Calculations with PBE+D3 in CP2K gave the density and lattice parameter a of the 6 crystals of space group P3_121 shown below. The mean atomic mass follows directly from each formula and is not a calculated quantity.

| crystal | density (g/cm³) | mean atomic mass (u) | a (Å) |
|---|---|---|---|
| Te | 6.35 | 128 | 4.4097 |
| Se | 5.10 | 79 | 4.1639 |
| GaPO4 | 3.53 | 27 | 4.8990 |
| BPO4 | 3.00 | 18 | 4.4991 |
| SiO2 | 2.66 | 20 | 4.8962 |
| S | 2.06 | 32 | 4.4900 |

GaPO4 shows the largest lattice parameter a of the set, 4.8990 Å, and Se the smallest, 4.1639 Å. A higher mean atomic mass generally goes with a smaller lattice parameter a. The trend does not hold for GaPO4 against BPO4. Although GaPO4 has a higher mean atomic mass, 27 u compared with 18 u, its lattice parameter a of 4.8990 Å is larger than the 4.4991 Å of BPO4. Crystals that contain oxygen, 3 in number, show a mean lattice parameter a of 4.7648 Å, while the others show 4.3545 Å.